The following table holds calculated values. It gives the maximum atomic spin moment and volume per atom for 18 crystals that contain magnesium. The calculations used PBE+U in VASP. Mean atomic mass comes directly from the formula. The calculations do not produce it.

```json
[
  {"crystal": "Mg2AlCoO5", "structure": "Ima2", "max. spin moment of an atom (μB)": 0.00, "volume per atom (Å³)": 9.82, "mean atomic mass (u)": 23.8},
  {"crystal": "Na2MgVF8", "structure": "I-4", "max. spin moment of an atom (μB)": 1.00, "volume per atom (Å³)": 12.57, "mean atomic mass (u)": 22.8},
  {"crystal": "Rb2MgNiF6", "structure": "R-3m", "max. spin moment of an atom (μB)": 1.84, "volume per atom (Å³)": 15.04, "mean atomic mass (u)": 36.8},
  {"crystal": "Mg4V6WO16", "structure": "I-43m", "max. spin moment of an atom (μB)": 1.92, "volume per atom (Å³)": 15.42, "mean atomic mass (u)": 31.2},
  {"crystal": "MgCr2F10", "structure": "C2", "max. spin moment of an atom (μB)": 2.02, "volume per atom (Å³)": 13.55, "mean atomic mass (u)": 24.5},
  {"crystal": "MgZnCrO4", "structure": "P4_322", "max. spin moment of an atom (μB)": 2.15, "volume per atom (Å³)": 10.93, "mean atomic mass (u)": 29.4},
  {"crystal": "MgZnCr3O8", "structure": "P6_3mc", "max. spin moment of an atom (μB)": 2.26, "volume per atom (Å³)": 10.91, "mean atomic mass (u)": 28.7},
  {"crystal": "Mg2Nb2VO8", "structure": "C2/c", "max. spin moment of an atom (μB)": 2.62, "volume per atom (Å³)": 11.71, "mean atomic mass (u)": 31.8},
  {"crystal": "Na2MgCoF6", "structure": "P4/mmm", "max. spin moment of an atom (μB)": 2.75, "volume per atom (Å³)": 12.73, "mean atomic mass (u)": 24.3},
  {"crystal": "Na2MgMn3O8", "structure": "R-3m", "max. spin moment of an atom (μB)": 3.22, "volume per atom (Å³)": 11.40, "mean atomic mass (u)": 25.9},
  {"crystal": "RbMgCoF6", "structure": "Imma", "max. spin moment of an atom (μB)": 3.27, "volume per atom (Å³)": 15.27, "mean atomic mass (u)": 31.4},
  {"crystal": "Mg2Zn2FeO5", "structure": "C2/m", "max. spin moment of an atom (μB)": 3.72, "volume per atom (Å³)": 10.05, "mean atomic mass (u)": 31.5},
  {"crystal": "MgMnTe2", "structure": "P-4m2", "max. spin moment of an atom (μB)": 4.59, "volume per atom (Å³)": 34.19, "mean atomic mass (u)": 83.6},
  {"crystal": "EuMg16Al12", "structure": "I-43m", "max. spin moment of an atom (μB)": 6.71, "volume per atom (Å³)": 20.41, "mean atomic mass (u)": 29.8},
  {"crystal": "Eu6Mg15Cd8C", "structure": "Fm-3m", "max. spin moment of an atom (μB)": 6.74, "volume per atom (Å³)": 25.62, "mean atomic mass (u)": 72.9},
  {"crystal": "SrEuMg5Si3", "structure": "P4mm", "max. spin moment of an atom (μB)": 6.74, "volume per atom (Å³)": 23.91, "mean atomic mass (u)": 44.5},
  {"crystal": "Eu2Mg17Ir4", "structure": "I-42m", "max. spin moment of an atom (μB)": 6.75, "volume per atom (Å³)": 22.11, "mean atomic mass (u)": 64.6},
  {"crystal": "EuMgTl", "structure": "Pnma", "max. spin moment of an atom (μB)": 6.77, "volume per atom (Å³)": 30.28, "mean atomic mass (u)": 126.9}
]
```

- The largest maximum atomic spin moment belongs to EuMgTl. The smallest maximum atomic spin moment belongs to Mg2AlCoO5.
- The table shows a tendency. The maximum atomic spin moment mostly grows with the mean atomic mass.
- Compare Rb2MgNiF6 with Na2MgMn3O8. The mean atomic mass is higher for Rb2MgNiF6 (36.8 u against 25.9 u). The maximum atomic spin moment is smaller for Rb2MgNiF6 (1.84 μB against 3.22 μB). This runs against the tendency.
- The tendency also fails for Mg4V6WO16 and Na2MgCoF6. Here Mg4V6WO16 has a higher mean atomic mass (31.2 u versus 24.3 u). Its maximum atomic spin moment, however, is smaller (1.92 μB versus 2.75 μB).
- MgZnCrO4 and EuMg16Al12 have nearly the same mean atomic mass, 29.4 u and 29.8 u. Their maximum atomic spin moment differs clearly, with 2.15 μB against 6.71 μB.
- Of the crystals in the table, 5 contain europium. For these, the maximum atomic spin moment averages 6.74 μB. For the rest, it averages 2.41 μB.